The table lists the lattice thermal conductivity at 300 K and elastic constant C44 of 11 crystals with the antifluorite structure, as calculated with PBEsol in VASP.

| crystal | lattice thermal conductivity at 300 K (W/(m K)) | C44 (GPa) |
|---|---|---|
| K2O | 3 | 9 |
| Na2O | 8 | 26 |
| Rb2Se | 2 | 6 |
| Li2Te | 9 | 21 |
| Li2S | 13 | 34 |
| Be2C | 111 | 211 |
| K2S | 4 | 9 |
| Rb2S | 3 | 7 |
| K2Pt | 2 | 7 |
| Ca2Si | 7 | 21 |
| K2Se | 3 | 8 |

Among the crystals listed, Be2C has the highest elastic constant C44, at 211 GPa, and Rb2Se the lowest, at 6 GPa. Where the lattice thermal conductivity at 300 K is higher, the elastic constant C44 is, as a rule, higher too. An exception is formed by Li2Te and Na2O: the lattice thermal conductivity at 300 K of Li2Te (9 W/(m K)) is higher than that of Na2O (8 W/(m K)), yet its elastic constant C44 (21 GPa) is lower than that of Na2O (26 GPa).